Calculated values of the lattice parameter b and lattice parameter c are presented for 9 crystals of space group P2/m that contain tellurium. The calculations were carried out with CP2K at the rev-vdW-DF2 level.

| crystal | b (Å) | c (Å) |
|---|---|---|
| Sc4Te3Se3 | 3.993 | 10.06 |
| WSnTe4 | 3.796 | 7.67 |
| Sn4Te2SeS | 4.401 | 7.63 |
| PtWTe4 | 3.829 | 7.12 |
| HfPdTe4 | 4.049 | 6.82 |
| HfPtTe4 | 4.042 | 6.76 |
| HfMoTe2Se2 | 3.648 | 6.70 |
| ZrHfTe2Se2 | 3.865 | 6.68 |
| HfPtTe2Se2 | 3.871 | 6.43 |

For the crystals listed, knowledge of the lattice parameter b gives little indication of the lattice parameter c. The 5 crystals that contain hafnium have a mean lattice parameter c of 6.68 Å, compared with 8.12 Å for the remainder. The lattice parameter c is largest for Sc4Te3Se3, at 10.06 Å, and smallest for HfPtTe2Se2, at 6.43 Å. Calculations of this kind do not establish whether all of these crystals can be synthesised, and some exist only on paper.